## Density of states near the Fermi level and mean nearest-neighbour distance in a set of films with (311) faces

The table below gives the density of states near the Fermi level and mean nearest-neighbour distance of 8 films with (311) faces. I calculated all values with PBEsol in VASP.

<table>
<tr><th>crystal</th><th>crystal structure</th><th>film</th><th>DOS within 0.2 eV of the Fermi level (states/eV per atom)</th><th>mean nearest-neighbour distance (Å)</th></tr>
<tr><td>Al2Pd(311)</td><td>antifluorite</td><td>8.9 Å</td><td>0.48</td><td>2.4944</td></tr>
<tr><td>Ag2Au5(311)</td><td>–</td><td>9 Å, Ag at the surface</td><td>0.32</td><td>2.8041</td></tr>
<tr><td>Au5Pt2(311)</td><td>–</td><td>9 Å, Pt at the surface</td><td>0.57</td><td>2.7317</td></tr>
<tr><td>Au(311)</td><td>–</td><td>9 Å, Au at the surface</td><td>0.32</td><td>2.8000</td></tr>
<tr><td>Au2Ge3Sn(311)</td><td>–</td><td>8 Å, Sn at the surface</td><td>0.37</td><td>2.6132</td></tr>
<tr><td>Mg(311)</td><td>fcc</td><td>9.5 Å</td><td>0.52</td><td>3.1175</td></tr>
<tr><td>Al(311)</td><td>fcc</td><td>8.5 Å</td><td>0.45</td><td>2.7544</td></tr>
<tr><td>Al2Au5(311)</td><td>–</td><td>9 Å, Al at the surface</td><td>0.37</td><td>2.5954</td></tr>
</table>

The density of states near the Fermi level does not follow the mean nearest-neighbour distance in any evident way here. The mean nearest-neighbour distance ranges from 2.4944 Å for Al2Pd(311) to 3.1175 Å for Mg(311).